We calculated density of states near the Fermi level, density and mean nearest-neighbour distance for 8 crystals that contain molybdenum with PBE+D2, using Quantum ESPRESSO 7.5, and put the results in the table below.

```
crystal           DOS within 0.2 eV of the Fermi level (states/eV per atom)  density (g/cm³)  mean nearest-neighbour distance (Å)
NbMo (R-3m)                                                             0.8            9.100                                2.715
MoN (rock salt)                                                         0.8            9.044                                2.161
NbMo (Cmmm)                                                             0.6            9.332                                2.773
NbMo (P2/m)                                                             0.6            9.310                                2.715
NbMo (CsCl type)                                                        0.6            9.324                                2.796
MoN (WC type)                                                           0.5            9.200                                2.167
MoP (WC type)                                                           0.4            7.332                                2.451
MoSi2 (I4/mmm)                                                          0.1            6.340                                2.583
```

Roughly speaking, crystals with a higher density tend to have a larger mean nearest-neighbour distance too. One exception is MoN (rock salt) against MoSi2: MoN (rock salt) has the higher density (9.044 g/cm³ versus 6.340 g/cm³), but its mean nearest-neighbour distance is smaller, 2.161 Å versus 2.583 Å.